Crystals that contain zirconium: computed minimum optical phonon frequency, elastic constant C13 and elastic constant C11

Calculations with PET-MAD-S 1.6+D3(BJ), carried out in UPET 0.3.1, give the minimum optical phonon frequency, elastic constant C13 and elastic constant C11 of the 15 crystals that contain zirconium listed below.

| crystal | min. optical phonon at Γ (cm⁻¹) | C13 (GPa) | C11 (GPa) |
|---|---|---|---|
| ZrSiC2 (R3m) | 154.03 | 97.3 | 278 |
| NaLiZrMoO6 (R3) | 130.09 | 55.7 | 170 |
| ZrPI (P3m1) | 95.52 | 7.8 | 98 |
| ZrO2 (P4_2/nmc) | 84.62 | 55.5 | 377 |
| ZrSiC2 (P6_3mc) | 81.74 | 115.8 | 268 |
| ZrSn3Se8 (P-3m1) | 58.01 | 13.9 | 103 |
| ZrHfTi2S8 (P3m1) | 20.16 | 11.8 | 140 |
| Zr4SeS7 (P3m1) | 20.00 | 11.0 | 136 |
| Zr2HfSe3S3 (P3m1) | 19.94 | 10.5 | 127 |
| ZrHf2Se3S3 (P3m1) | 19.74 | 9.0 | 126 |
| Zr3TiSe4S4 (P3m1) | 18.28 | 10.9 | 122 |
| ZrSn3Se4S4 (P3m1) | 17.41 | 12.1 | 117 |
| Ba2Zr2N3F3 (P-4m2) | 15.53 | 63.5 | 214 |
| ZrSn4Se2S8 (P3m1) | 15.18 | 12.8 | 127 |
| Zr3Si3N8 (P-6) | -224.99 | 59.3 | 141 |

Where the elastic constant C11 is higher, the elastic constant C13 is mostly higher too. An exception to the tendency is found in Zr2HfSe3S3 and ZrSn3Se8, where the elastic constant C11 is higher for Zr2HfSe3S3 (127 GPa versus 103 GPa) while the elastic constant C13 of Zr2HfSe3S3 is lower (10.5 GPa versus 13.9 GPa). Among these crystals, the highest elastic constant C11 belongs to ZrO2 (377 GPa) and the lowest elastic constant C11 to ZrPI (98 GPa). A mean elastic constant C11 of 123 GPa is found for the 7 crystals that contain selenium, compared with 211 GPa for the others.

In the table, negative phonon frequencies stand for imaginary frequencies, which indicate that the structure is not stable in this form.